# Listing of mean nearest-neighbour distance and minimum direct gap for crystals of space group R3

All values below come from r2SCAN calculations in VASP and give the mean nearest-neighbour distance and minimum direct gap of 12 crystals of space group R3.

```
crystal     mean nearest-neighbour distance (Å)  minimum direct gap (eV)
Ag3SI                                    2.6394                    1.405
Sc2GaInSe6                               2.6180                    1.323
Ag3SBr                                   2.5827                    1.322
Ag3SCl                                   2.5439                    1.249
SnSbPS6                                  2.3399                    0.772
ScIn5N6                                  2.1401                    0.916
Sc2GaInO6                                2.0230                    3.922
SrHfFe2O6                                2.0118                    1.841
YSc2AlO6                                 1.9863                    5.126
MgZrCdGeO6                               1.9685                    3.762
LuScAl2O6                                1.9243                    5.329
Mg2ZrSiO6                                1.8752                    5.342
```

The minimum direct gap is largest for Mg2ZrSiO6, at 5.342 eV, and smallest for SnSbPS6, at 0.772 eV. Sorting by minimum direct gap roughly reverses the order by mean nearest-neighbour distance: the larger the minimum direct gap, the smaller the mean nearest-neighbour distance, on the whole. Not every pair follows the rule. The minimum direct gap of Ag3SI is larger than that of SnSbPS6, 1.405 eV against 0.772 eV, yet its mean nearest-neighbour distance, 2.6394 Å, is larger than that of SnSbPS6, 2.3399 Å. Down one group, the minimum direct gap rises at each step: Ag3SCl 1.249 eV, Ag3SBr 1.322 eV, Ag3SI 1.405 eV. Whether every crystal listed can be made remains open, since calculations of this kind do not show it. Some exist only on paper.